### Table of density, mean nearest-neighbour distance and formation energy for crystals of four elements

We calculated density, mean nearest-neighbour distance and formation energy for 17 crystals of four elements. The method was PBEsol. The program was Quantum ESPRESSO 7.5. The results are listed below.

<table>
<tr><th>crystal</th><th>structure</th><th>density (g/cm³)</th><th>mean nearest-neighbour distance (Å)</th><th>formation energy (eV/atom)</th></tr>
<tr><td>HfTiSi6O16</td><td>C2</td><td>2.557</td><td>1.6404</td><td>-2.9339</td></tr>
<tr><td>KYHg2Cl8</td><td>Cm</td><td>3.375</td><td>2.5344</td><td>-1.3655</td></tr>
<tr><td>Y4MgP4O</td><td>P-43m</td><td>4.127</td><td>2.2938</td><td>-1.4786</td></tr>
<tr><td>NbVSb2O10</td><td>Pm</td><td>4.431</td><td>1.8513</td><td>-1.7528</td></tr>
<tr><td>ScCuSO</td><td>R3m</td><td>4.517</td><td>2.1244</td><td>-1.7771</td></tr>
<tr><td>Ti2NbVSi8</td><td>Amm2</td><td>4.655</td><td>2.4746</td><td>-0.5498</td></tr>
<tr><td>HfTi2NbO8</td><td>Cm</td><td>5.283</td><td>1.9023</td><td>-3.0760</td></tr>
<tr><td>SrCaOsH6</td><td>F-43m</td><td>5.395</td><td>1.9182</td><td>-0.6460</td></tr>
<tr><td>LaY3Al4O12</td><td>Im-3m</td><td>5.765</td><td>2.0028</td><td>-3.3319</td></tr>
<tr><td>LaZnPO</td><td>R-3m</td><td>5.817</td><td>2.4014</td><td>-1.9207</td></tr>
<tr><td>CuAsPI</td><td>Pmm2</td><td>6.087</td><td>2.4855</td><td>0.3211</td></tr>
<tr><td>La2ScAlO6</td><td>Fm-3m</td><td>6.276</td><td>2.0622</td><td>-3.4492</td></tr>
<tr><td>Nb3CrC2N2</td><td>Cm</td><td>7.726</td><td>2.1187</td><td>-0.6424</td></tr>
<tr><td>ZrTiPd2Sn2</td><td>P-4m2</td><td>8.123</td><td>2.6861</td><td>-0.7272</td></tr>
<tr><td>Sc2Hf4FeSb2</td><td>Amm2</td><td>10.093</td><td>2.7401</td><td>-0.4715</td></tr>
<tr><td>Hf2NbCN2</td><td>Immm</td><td>11.964</td><td>2.2256</td><td>-1.4901</td></tr>
<tr><td>BaHfIr6Si4</td><td>P6/mmm</td><td>13.476</td><td>2.5371</td><td>-0.6308</td></tr>
</table>

A larger mean nearest-neighbour distance tends to go with a higher formation energy. LaZnPO and SrCaOsH6 are one exception to this. The mean nearest-neighbour distance of LaZnPO is larger (2.4014 Å against 1.9182 Å). Its formation energy is lower (-1.9207 eV/atom against -0.6460 eV/atom). The formation energy ranges from -3.4492 eV/atom for La2ScAlO6 to 0.3211 eV/atom for CuAsPI.